Crystals that contain aluminium: densities of states near the Fermi level

I calculated the densities of states near the Fermi level for 11 crystals that contain aluminium with revPBE, using VASP 6.6.1, and put the results in the table below. The atomic positions and cells were relaxed with PBEsol first, and the calculations here were run on those structures. The mean atomic mass doesn't come out of the calculations at all. It is fixed by the formula.

<table>
<tr><th>crystal</th><th>structure</th><th>DOS within 0.2 eV of the Fermi level (states/eV per atom)</th><th>mean atomic mass (u)</th></tr>
<tr><td>TaAlS4</td><td>Cmmm</td><td>0.16</td><td>56</td></tr>
<tr><td>Al4CuPt</td><td>Cmmm</td><td>0.33</td><td>61</td></tr>
<tr><td>Al4CuRh</td><td>Cmmm</td><td>0.40</td><td>46</td></tr>
<tr><td>Al4CuIr</td><td>Cmmm</td><td>0.37</td><td>61</td></tr>
<tr><td>YAl2Ge2</td><td>P-3m1</td><td>0.31</td><td>58</td></tr>
<tr><td>Al4NiCu</td><td>Cmmm</td><td>0.35</td><td>38</td></tr>
<tr><td>ScAl2RuO6</td><td>R3</td><td>0.55</td><td>30</td></tr>
<tr><td>AlCoRh</td><td>P3m1</td><td>0.88</td><td>63</td></tr>
<tr><td>Al4CuRh</td><td>I422</td><td>0.38</td><td>46</td></tr>
<tr><td>ScTiAl2O6</td><td>R3</td><td>0.47</td><td>24</td></tr>
<tr><td>Al4CuAg</td><td>Cmmm</td><td>0.30</td><td>47</td></tr>
</table>

Comparing the density of states near the Fermi level with the mean atomic mass across the table, there is no clear pattern. The highest density of states near the Fermi level here belongs to AlCoRh, at 0.88 states/eV per atom. The lowest density of states near the Fermi level belongs to TaAlS4, at 0.16 states/eV per atom.